This table collects 15 crystals with the spinel structure together with their mean nearest-neighbour distance and density. The values come from calculations with MACE-MPA-0, run in MACE. The mean atomic mass in the table is not a result of the calculations. It follows directly from the chemical formula.

| crystal | mean nearest-neighbour distance (Å) | mean atomic mass (u) | density (g/cm³) |
|---|---|---|---|
| HfFe2O4 | 2.04 | 50.60 | 6.691 |
| Ga2CoO4 | 2.01 | 37.48 | 5.726 |
| Al2CuO4 | 1.94 | 25.93 | 4.420 |
| Al2CdSe4 | 2.60 | 68.89 | 4.897 |
| Na2WO4 | 2.00 | 41.97 | 4.876 |
| Cr2FeO4 | 2.03 | 31.98 | 4.765 |
| MgCr2Se4 | 2.56 | 63.45 | 4.708 |
| MgTi2O4 | 2.00 | 26.29 | 3.935 |
| LiNi2S4 | 2.29 | 36.08 | 3.701 |
| MnRh2O4 | 2.08 | 46.39 | 6.472 |
| MgAl2O4 | 1.94 | 20.32 | 3.479 |
| Zr2CuSe4 | 2.49 | 80.27 | 5.659 |
| MgCr2S4 | 2.43 | 36.65 | 3.212 |
| CaNi2Se4 | 2.53 | 67.62 | 4.959 |
| MnCr2O4 | 2.04 | 31.85 | 4.653 |

As a general tendency, the mean nearest-neighbour distance is larger where the mean atomic mass is higher. Na2WO4 and MnCr2O4 go against this. With 41.97 u, Na2WO4 has the higher mean atomic mass (for MnCr2O4 it is 31.85 u), but the mean nearest-neighbour distance of Na2WO4, 2.00 Å, is smaller than that of MnCr2O4, 2.04 Å.